Band gaps across a set of crystals that contain sodium

We calculated the band gaps of 9 crystals that contain sodium with B3LYP, running the calculations in the unnamed plane-wave code. The table gathers the results. The geometry of each crystal comes from an earlier relaxation with PBEsol, a separate method. Note the difference in origin: the mean atomic mass follows from the formula, not from the calculations.

```
crystal,structure,mean atomic mass (u),band gap (eV)
Na2SO4,Fddd,20,7.28
Na2NiO2,Immm,27,3.62
NaCoO2,R-3m,28,4.21
NaInS2,R-3m,50,3.14
Na2In3AgS6,C2/m,58,2.16
NaLiGa2Se4,C222_1,61,3.21
BaNaP,P-62m,64,2.05
NaAgSe,P4/nmm,70,1.36
CsNaSe,P4/nmm,78,2.64
```

As a rough rule, crystals with a higher mean atomic mass tend to have a smaller band gap. The trend breaks for CsNaSe and BaNaP: CsNaSe has a higher mean atomic mass (78 u, against 64 u for BaNaP), but the band gap of CsNaSe is larger, at 2.64 eV against 2.05 eV.